Mean nearest-neighbour distance and work function of films with (0001) faces

Here we collect the mean nearest-neighbour distance and work function of 11 films with (0001) faces. Every value was calculated with PBEsol, using VASP.

| crystal | crystal structure | film | mean nearest-neighbour distance (Å) | work function (eV) |
|---|---|---|---|---|
| Mg(0001) | hcp | 12.8 Å | 3.1803 | 3.8 |
| Ag3Au(0001) | – | 9 Å, Ag at the surface | 2.8574 | 4.7 |
| In(0001) | P6_3/mmc | 8.1 Å | 3.2710 | 4.0 |
| TlMo3Te3(0001) | P6_3/m | 6.8 Å | 2.7613 | 4.3 |
| Ag(0001) | hcp | 4.7 Å | 2.8649 | 4.7 |
| Zr3CN(0001) | R-3 | 5.3 Å | 2.1156 | 4.5 |
| Zr3Hf(0001) | P6_3/mmc | 5.1 Å | 2.9061 | 4.2 |
| Co2Rh3(0001) | – | 11 Å, Co at the surface | 2.5313 | 4.8 |
| TiNi3(0001) | P6_3/mmc | 14.4 Å | 2.4540 | 5.1 |
| Zn(0001) | hcp | 16.8 Å | 2.6120 | 4.3 |
| Cu(0001) | P6_3/mmc | 10.3 Å | 2.5125 | 4.9 |

No crystal here goes above the work function of TiNi3(0001), which is 5.1 eV, or below that of Mg(0001), which is 3.8 eV. The work function and the mean nearest-neighbour distance mostly pull in opposite directions here: a larger work function usually comes with a smaller mean nearest-neighbour distance. Ag(0001) goes against this: its work function is larger than that of Zn(0001) (4.7 eV against 4.3 eV), yet its mean nearest-neighbour distance is larger (2.8649 Å against 2.6120 Å).